### Computed band gap, effective electron mass and volume per atom of crystals of four elements

The following table covers 16 crystals of four elements. It shows their calculated band gap, effective electron mass and volume per atom, obtained with PBEsol in VASP 6.6.1.

```
crystal,structure,band gap (eV),electron mass (mₑ),volume per atom (Å³)
Ba3Sn2B6O16,P-1,2.9,0.71,12.4
Sr3HfTiO7,I4mm,1.8,0.65,13.7
B4SbAs2P,R3m,0.3,0.32,14.2
Ba3ZrTi2O9,Amm2,2.6,0.74,13.5
BaCaHf2O6,Fm-3m,3.6,0.47,13.9
Al3Ga3InN7,Cm,1.8,0.21,11.5
HfTi3Ni4Sn4,P-43m,0.4,0.67,17.2
Cd3TeSeS,Pmm2,0.4,0.06,28.9
Mg3Zn3Cd2Te8,Cmm2,1.4,0.11,31.4
Sc4Cu3AgO8,R-3m,2.1,0.61,12.9
Zr2HfSiO8,Cm,3.6,0.94,12.7
Al2Ga2InP5,R3m,1.1,0.38,21.3
MgHfAl2O6,I-42m,2.9,0.68,9.3
Mg5HgTe4Se2,P3m1,0.6,0.11,31.3
YSc3InN5,Cmcm,0.3,0.28,12.2
Si3GeSn2N8,Cc,2.0,0.37,12.7
```

For the effective electron mass, the two ends of the range are Zr2HfSiO8 and Cd3TeSeS. Zr2HfSiO8 sits at the top with 0.94 mₑ, and Cd3TeSeS sits at the bottom with 0.06 mₑ. On the whole, a larger effective electron mass goes with a larger band gap in this table. A few crystals may not follow this. Not every pair fits. Compare HfTi3Ni4Sn4 (effective electron mass 0.67 mₑ, band gap 0.4 eV) with Al3Ga3InN7 (effective electron mass 0.21 mₑ, band gap 1.8 eV). The effective electron mass is larger for HfTi3Ni4Sn4, and yet the band gap is smaller. The same kind of exception appears for B4SbAs2P and Mg3Zn3Cd2Te8. Although B4SbAs2P has the larger effective electron mass of the two (0.32 mₑ against 0.11 mₑ), its band gap of 0.3 eV is smaller than that of Mg3Zn3Cd2Te8, which is 1.4 eV. HfTi3Ni4Sn4 and MgHfAl2O6 have nearly the same effective electron mass, 0.67 mₑ and 0.68 mₑ. Their values of band gap, however, differ clearly: 0.4 eV against 2.9 eV.